## Computed values of band gap and volume per atom for crystals that contain magnesium

Calculations with AM05, run in SIESTA, provide the band gap and volume per atom of the 11 crystals that contain magnesium listed below.

```
crystal     structure  band gap (eV)  volume per atom (Å³)
MgCdAsI           R3m          0.195                 34.05
SrCaMg4Sb4       C2/m          0.951                 29.23
Mg6AsP2Br3        R32          0.652                 25.51
Mg3Hg3SeS5         Cm          0.837                 25.09
LiMg        CsCl type          0.000                 20.03
MgPd        CsCl type          0.000                 15.72
MgHfBi2O6          R3          2.895                 13.53
MgZn3O4          P3m1          1.364                 11.99
MgZn2O3          C222          1.616                 11.97
Mg2SnO4        spinel          1.842                 11.60
MgZnO2         P4/mmm          1.640                  9.62
```

The volume per atom is largest for MgCdAsI, with 34.05 Å³, and smallest for MgZnO2, with 9.62 Å³. As a rule, those crystals whose volume per atom is larger have a band gap that is smaller. Not every crystal fits. SrCaMg4Sb4 has a larger volume per atom than MgPd (29.23 Å³ against 15.72 Å³), but a larger band gap (0.951 eV against 0.000 eV).